Entropy at 298 K and Young's modulus of crystals that contain zinc

The table lists the entropy at 298 K and Young's modulus of 9 crystals that contain zinc, calculated with PBEsol in VASP 6.6.1.

```
crystal               entropy at 298 K (J/(K·mol of atoms))  Young's modulus (GPa)
Mg3ZnO4 (P-43m)                                          17                  118.8
Li2MgZnAs2 (P-4m2)                                       28                   95.8
MgZn2TeS2 (P3m1)                                         33                   63.6
KZnP (P6_3/mmc)                                          35                   71.1
MgZnSe2 (Cm)                                             35                   51.8
ZnCd2Se3 (I-4m2)                                         41                   50.0
ZnHgTeS (R3m)                                            42                   54.5
YZnPb (half-Heusler)                                     46                   44.9
ZnHg3Te4 (P-43m)                                         50                   41.6
```

The highest Young's modulus in the table belongs to Mg3ZnO4 (118.8 GPa), the lowest to ZnHg3Te4 (41.6 GPa). Crystals with a higher entropy at 298 K tend to have a lower Young's modulus. Despite an entropy at 298 K of 35 J/(K·mol of atoms), higher than the 33 J/(K·mol of atoms) of MgZn2TeS2, KZnP has a Young's modulus of 71.1 GPa, which is higher than the 63.6 GPa of MgZn2TeS2. For the 4 crystals that contain magnesium, the mean Young's modulus is 82.5 GPa, compared with 52.4 GPa for all other entries.